# Calculated change in volume per atom, density of states near the Fermi level and distance to the site's neighbours of point defects in crystals that contain tin

We calculated the change in volume per atom, density of states near the Fermi level and distance to the site's neighbours of 10 point defects in crystals that contain tin with LDA, using SIESTA, and collected the results in this table.

```json
[
  {"crystal": "Si5Ge4Sn", "crystal structure": "R3m", "defect": "25% Sb", "change in volume (%)": 5.29, "DOS within 0.4 eV of the Fermi level (states/eV per atom)": 0.348, "mean distance to neighbours (Å)": 2.6125},
  {"crystal": "CuAg5Sn2", "crystal structure": "P2_1/m", "defect": "25% Bi", "change in volume (%)": 2.40, "DOS within 0.4 eV of the Fermi level (states/eV per atom)": 0.245, "mean distance to neighbours (Å)": 2.9768},
  {"crystal": "ZrSnSe2S2", "crystal structure": "P2/m", "defect": "12.5% Cl, +3% biaxial strain in the (100) plane", "change in volume (%)": 1.68, "DOS within 0.4 eV of the Fermi level (states/eV per atom)": 0.233, "mean distance to neighbours (Å)": 2.7950},
  {"crystal": "SiSn", "crystal structure": "R-3m", "defect": "12.5% Al", "change in volume (%)": -3.23, "DOS within 0.4 eV of the Fermi level (states/eV per atom)": 0.214, "mean distance to neighbours (Å)": 2.5469},
  {"crystal": "Ge3Sn", "crystal structure": "R3m", "defect": "16.7% P", "change in volume (%)": -1.39, "DOS within 0.4 eV of the Fermi level (states/eV per atom)": 0.181, "mean distance to neighbours (Å)": 2.4440},
  {"crystal": "GeSn", "crystal structure": "zinc blende", "defect": "12.5% In", "change in volume (%)": -0.22, "DOS within 0.4 eV of the Fermi level (states/eV per atom)": 0.173, "mean distance to neighbours (Å)": 2.5998},
  {"crystal": "SnO", "crystal structure": "P4/nmm", "defect": "25% In", "change in volume (%)": -3.30, "DOS within 0.4 eV of the Fermi level (states/eV per atom)": 0.170, "mean distance to neighbours (Å)": 2.2433},
  {"crystal": "Si3Sn", "crystal structure": "C2/m", "defect": "12.5% Ga", "change in volume (%)": -1.76, "DOS within 0.4 eV of the Fermi level (states/eV per atom)": 0.155, "mean distance to neighbours (Å)": 2.4606},
  {"crystal": "SnC", "crystal structure": "P3m1", "defect": "8.33% N", "change in volume (%)": 0.22, "DOS within 0.4 eV of the Fermi level (states/eV per atom)": 0.122, "mean distance to neighbours (Å)": 1.5309},
  {"crystal": "GeSn3C2", "crystal structure": "P3m1", "defect": "8.33% B", "change in volume (%)": 0.27, "DOS within 0.4 eV of the Fermi level (states/eV per atom)": 0.121, "mean distance to neighbours (Å)": 2.2609}
]
```

Among these, CuAg5Sn2 with 25% Bi has the largest distance to the site's neighbours (2.9768 Å) and SnC with 8.33% N has the smallest distance to the site's neighbours (1.5309 Å). On the whole, a higher density of states near the Fermi level goes along with a larger distance to the site's neighbours in this table. Si5Ge4Sn with 25% Sb and CuAg5Sn2 with 25% Bi go against the trend. With 0.348 states/eV per atom against 0.245 states/eV per atom, Si5Ge4Sn with 25% Sb has the higher density of states near the Fermi level, yet its distance to the site's neighbours of 2.6125 Å is smaller than the 2.9768 Å of CuAg5Sn2 with 25% Bi.